The table below collects the defect formation energy and outward shift of the neighbours of 16 point defects in crystals that contain aluminium, all of which were calculated at the PBEsol level with the unnamed code.

| crystal | crystal structure | defect | defect formation energy (eV) | mean outward shift of neighbours (Å) |
|---|---|---|---|---|
| AlCd2AgTe4 | Pmm2 | Te vacancy (next to 2 Al and 2 Cd), cell of 31 atoms | 3.172 | −0.15 |
| La2Al2I | P6_3/mmc | La vacancy, cell of 39 atoms | 2.816 | 0.01 |
| LiAlO2 | R-3m | Li vacancy, cell of 63 atoms | 5.004 | 0.05 |
| AlGaCu2O4 | C2/m | Cu vacancy, +2.4% biaxial strain in the (10-10) plane, cell of 31 atoms | 1.182 | 0.10 |
| Cs2AlAgCl6 | Fm-3m | Ag vacancy, cell of 39 atoms | 0.803 | 0.10 |
| Al2WMo5 | P-4m2 | Mo-on-Al antisite, cell of 32 atoms | 1.770 | 0.01 |
| Al5NiCu | R3m | Al vacancy (site 3 of 5), cell of 27 atoms | 0.898 | −0.02 |
| AlGaO3 | C2/m | Al-on-Ga antisite, cell of 30 atoms | −2.880 | −0.06 |
| Al3In3Sb5As | Pmm2 | Sb-on-In antisite (site 3 of 3), cell of 24 atoms | 1.485 | 0.13 |
| AlGa | Pm | Ga vacancy (next to 9 Al and 3 Ga), cell of 31 atoms | 0.529 | −0.07 |
| TiNbAl12W2 | I4/mmm | Al vacancy (next to 8 Al, 1 Nb, 1 Ti and 2 W), cell of 31 atoms | 1.886 | −0.06 |
| TiAl2NiCu4 | Pmmm | Ni-on-Ti antisite, cell of 32 atoms | 0.113 | −0.03 |
| Al | fcc | Al vacancy, cell of 35 atoms | 0.713 | −0.06 |
| TaAlPb2O6 | Pmm2 | O vacancy (site 4 of 5), cell of 39 atoms | 5.666 | 0.06 |
| TiAlRu2 | P4/mmm | Ru-on-Al antisite, cell of 32 atoms | 2.478 | −0.01 |
| Al2In5P5N2 | Imm2 | In-on-Al antisite (next to 4 P), cell of 28 atoms | 0.877 | 0.14 |

The Al-on-Ga antisite in AlGaO3 has the lowest defect formation energy in the table, −2.880 eV, whereas that of the O vacancy in TaAlPb2O6, 5.666 eV, is the highest. No consistent connection between the defect formation energy and the outward shift of the neighbours emerges from these data. For the 3 crystals that contain gallium, the mean defect formation energy comes to −0.390 eV, and for the remaining crystals to 2.129 eV.

Only neutral defects are considered, and their energies are stated for atoms exchanged with the pure elements.